Data memo: minimum direct gap, electron affinity and ionisation energy of films that contain tellurium

This table collects minimum direct gap, electron affinity and ionisation energy for 16 films that contain tellurium, all obtained from WC calculations in SIESTA. Before these calculations, all structures had been relaxed with PBEsol.

<table>
<tr><th>crystal</th><th>crystal structure</th><th>film</th><th>minimum direct gap (eV)</th><th>electron affinity (eV)</th><th>ionisation energy (eV)</th></tr>
<tr><td>MgCd4Te2Se3(11-20)</td><td>R3m</td><td>4.4 Å</td><td>2.371</td><td>3.4</td><td>5.75</td></tr>
<tr><td>ZnCdHgTe3(010)</td><td>Imm2</td><td>6.7 Å</td><td>1.487</td><td>3.6</td><td>5.08</td></tr>
<tr><td>Al2TeC(11-20)</td><td>R3m</td><td>3.6 Å</td><td>1.567</td><td>3.5</td><td>4.91</td></tr>
<tr><td>InTe(101)</td><td>I4/mcm</td><td>5.4 Å</td><td>0.556</td><td>4.0</td><td>4.59</td></tr>
<tr><td>SnPb2TeSe2(100)</td><td>Immm</td><td>8.7 Å</td><td>0.335</td><td>3.8</td><td>4.12</td></tr>
<tr><td>MgCdTe2(11-20)</td><td>P3m1</td><td>9.2 Å</td><td>2.265</td><td>3.4</td><td>5.62</td></tr>
<tr><td>Cd3Te2Se(100)</td><td>Imm2</td><td>6.8 Å</td><td>1.696</td><td>3.7</td><td>5.39</td></tr>
<tr><td>ZnHg3Te2Se2(010)</td><td>Cm</td><td>10.9 Å</td><td>0.868</td><td>4.2</td><td>5.05</td></tr>
<tr><td>CaTe(001)</td><td>rock salt</td><td>18.9 Å</td><td>1.728</td><td>2.8</td><td>4.50</td></tr>
<tr><td>ZnCd2Te2Se(11-20)</td><td>P3m1</td><td>4.4 Å</td><td>2.304</td><td>3.2</td><td>5.47</td></tr>
<tr><td>SnPb4TeSe4(11-20)</td><td>R3m</td><td>8.7 Å</td><td>0.863</td><td>3.7</td><td>4.57</td></tr>
<tr><td>CdHgTeS(11-20)</td><td>P3m1</td><td>6.5 Å</td><td>1.715</td><td>3.7</td><td>5.37</td></tr>
<tr><td>GeSn2Te2Se(11-20)</td><td>P3m1</td><td>8.5 Å</td><td>0.728</td><td>4.0</td><td>4.61</td></tr>
<tr><td>GaCuTe2(110)</td><td>I-42d</td><td>8.5 Å</td><td>1.216</td><td>3.8</td><td>4.66</td></tr>
<tr><td>Ga4TeSe5(010)</td><td>–</td><td>12 Å, Te at the surface</td><td>1.304</td><td>3.9</td><td>4.98</td></tr>
<tr><td>In2TeC(11-20)</td><td>R3m</td><td>3.9 Å</td><td>1.304</td><td>3.8</td><td>4.96</td></tr>
</table>

As a rule, the minimum direct gap is smaller for the crystals whose electron affinity is larger. Compare ZnHg3Te2Se2(010) and SnPb2TeSe2(100). The electron affinity is 4.2 eV for ZnHg3Te2Se2(010) and 3.8 eV for SnPb2TeSe2(100), and the minimum direct gap is 0.868 eV for ZnHg3Te2Se2(010) and 0.335 eV for SnPb2TeSe2(100). The crystal with the larger electron affinity thus has the larger minimum direct gap, against the tendency. Another deviation occurs between Ga4TeSe5(010) and SnPb4TeSe4(11-20). The electron affinity is larger for Ga4TeSe5(010) (3.9 eV) than for SnPb4TeSe4(11-20) (3.7 eV), whereas the minimum direct gap is larger for Ga4TeSe5(010) (1.304 eV) than for SnPb4TeSe4(11-20) (0.863 eV). The extremes of minimum direct gap are 2.371 eV for MgCd4Te2Se3(11-20) and 0.335 eV for SnPb2TeSe2(100). For the 6 crystals that contain cadmium, the mean minimum direct gap is 1.973 eV, compared with 1.047 eV for the others.